Results for crystals that contain silicon: mean nearest-neighbour distance and minimum direct gap

Here we have 12 crystals that contain silicon. Their mean nearest-neighbour distance and minimum direct gap were computed with AM05, using SIESTA.

```
crystal	mean nearest-neighbour distance (Å)	minimum direct gap (eV)
Si5Ge7 (Cm)	2.40	0.4
SiGe (Imm2)	2.41	0.4
SiGe3 (P-4m2)	2.44	0.6
LiInSi (half-Heusler)	2.70	0.7
MgSiP2 (I-42d)	2.34	1.2
Hf3SiGe2N8 (Pm)	1.88	2.0
SnSiO4 (Pnc2)	1.80	2.1
Mg4SiGeO8 (P3m1)	1.82	3.7
KAlSiO4 (P31c)	1.84	4.6
Hf2SiGeO8 (P-4m2)	1.73	4.9
Si2N2O (Cmc2_1)	1.68	5.3
HfSiO4 (F-43m)	1.68	5.4
```

As a rule, crystals with a larger minimum direct gap here have a smaller mean nearest-neighbour distance, though not every pair follows it. The tendency does not hold for LiInSi and Si5Ge7. The minimum direct gap is 0.7 eV for LiInSi and 0.4 eV for Si5Ge7, while the mean nearest-neighbour distance is 2.70 Å and 2.40 Å respectively, so the mean nearest-neighbour distance of LiInSi is larger. A further counterexample: KAlSiO4 has a larger minimum direct gap than SnSiO4, 4.6 eV compared with 2.1 eV, and still its mean nearest-neighbour distance (1.84 Å) is larger than that of SnSiO4 (1.80 Å).